For 12 crystals that contain manganese, I calculated the net spin moment per atom and volume per atom with PBEsol as implemented in VASP. The results are collected in the following table.

```
crystal      structure  net moment per atom (μB)  volume per atom (Å³)
HfMn5O6            P-6                      1.63                  10.9
MnCo9Pt2         P-3m1                      1.45                  11.4
Mn5Co4Pd          P4/m                      2.10                  11.8
MnNi2Pd          I-4m2                      1.19                  12.1
MnZnO2            P3m1                      1.24                  12.5
MnCdCoSi          P4mm                      0.62                  12.9
ZrMn2      cubic Laves                      0.46                  13.8
Sr4MnCuO6         C2/m                      0.33                  14.4
Mn2NiS4         spinel                      0.66                  14.9
MnNiSb           I-4m2                      0.00                  16.5
LaMnSi2           Cmcm                      0.46                  18.0
MnZnSb2         P4/nmm                      0.00                  20.5
```

I find a mean net spin moment per atom of 1.39 μB for the 3 crystals that contain cobalt, and 0.66 μB for the rest. There is a general tendency for the net spin moment per atom to be smaller when the volume per atom is larger. For Mn2NiS4 and ZrMn2, the trend is reversed: Mn2NiS4 has the larger volume per atom of the two (14.9 Å³ and 13.8 Å³), but the net spin moment per atom of Mn2NiS4 (0.66 μB) is larger than that of ZrMn2 (0.46 μB).